### The densities of states near the Fermi level of crystals of space group I4mm

We calculate the densities of states near the Fermi level of 8 crystals of space group I4mm with PBE in CP2K, and the following table reports the results. A relaxation with PBEsol precedes these calculations and fixes the crystal structures. The formula of each crystal fixes its mean atomic mass, so this column is not a computed result.

| crystal | DOS within 0.2 eV of the Fermi level (states/eV per atom) | mean atomic mass (u) |
|---|---|---|
| La2Sc2SiGe | 1.2 | 78 |
| BaCaIrO4 | 0.6 | 62 |
| ZrHfNbN3 | 0.4 | 67 |
| BaMgIrO4 | 0.5 | 60 |
| BaSrIrO4 | 0.5 | 69 |
| BaCaRuO4 | 0.5 | 49 |
| HfTaNbN3 | 0.3 | 82 |
| SrZnOsO4 | 0.4 | 58 |

The density of states near the Fermi level spans a range from 0.3 states/eV per atom for HfTaNbN3 to 1.2 states/eV per atom for La2Sc2SiGe. In this table the mean atomic mass and the density of states near the Fermi level show no clear relation. We find no steady trend in the density of states near the Fermi level when a single element moves down its group: BaMgIrO4 0.5 states/eV per atom, BaCaIrO4 0.6 states/eV per atom, BaSrIrO4 0.5 states/eV per atom.